Calculations with GLLB-SC in GPAW 26.7.0 were carried out for 8 crystals of space group Pmm2, and the resulting band gaps are collected in the table. The crystal structures had been relaxed beforehand with PBE, a different method from the one used here. The mean atomic mass in the table is not a result of the calculations but follows directly from the formula.

| crystal | mean atomic mass (u) | band gap (eV) |
|---|---|---|
| Hf2PdPtSiGe | 126.5 | 0.776 |
| HfSnPb2S6 | 90.4 | 0.890 |
| Ti2PdPtSiGe | 83.0 | 0.988 |
| Zn3CdSe4 | 78.1 | 1.756 |
| LiAgGeO3 | 39.2 | 2.003 |
| Ba2TaBiO6 | 76.1 | 3.459 |
| KScSn2O6 | 41.7 | 3.611 |
| TaNbO5 | 50.6 | 4.231 |

Of all entries, TaNbO5 has the largest band gap, at 4.231 eV, while Hf2PdPtSiGe has the smallest band gap, at 0.776 eV. Where a crystal has a higher mean atomic mass than another, its band gap is in most cases smaller. A counterexample is given by TaNbO5 and LiAgGeO3. Although TaNbO5 has the higher mean atomic mass (50.6 u against 39.2 u), a larger band gap is obtained for it (4.231 eV against 2.003 eV). The mean band gap is 3.326 eV for the 4 crystals that contain oxygen and 1.103 eV for all others in the table.